For 6 crystals of space group C2, the mean nearest-neighbour distance and density were calculated with PET-MAD-S 1.6+D3(BJ), using UPET, and the results are collected in the table. The mean atomic mass in the table is not a calculated result but follows directly from the formula.

\begin{tabular}{lrrr}
\hline
crystal & mean atomic mass (u) & mean nearest-neighbour distance (Å) & density (g/cm³) \\
\hline
Ga3In2N5 & 51 & 1.9857 & 6.6 \\
Ga3In2As5 & 81 & 2.4815 & 5.5 \\
Ga3In2P5 & 59 & 2.3885 & 4.5 \\
Na8Ti3SnO12 & 27 & 2.0784 & 4.0 \\
YScSi2O7 & 27 & 1.7210 & 3.8 \\
LuYCl6 & 60 & 2.5925 & 3.4 \\
\hline
\end{tabular}

In the mean nearest-neighbour distance column, the top value is found for LuYCl6 and the bottom value for YScSi2O7, 2.5925 Å and 1.7210 Å respectively. The mean atomic mass and the mean nearest-neighbour distance move mostly in the same direction: a higher mean atomic mass usually goes with a larger mean nearest-neighbour distance. The tendency does not hold for Ga3In2N5 compared with Na8Ti3SnO12. With 51 u its mean atomic mass is higher than the 27 u of Na8Ti3SnO12, while its mean nearest-neighbour distance of 1.9857 Å is smaller than 2.0784 Å. The series Ga3In2N5 1.9857 Å, Ga3In2P5 2.3885 Å, Ga3In2As5 2.4815 Å replaces one element by the next one down its group at each step, and the mean nearest-neighbour distance increases every time.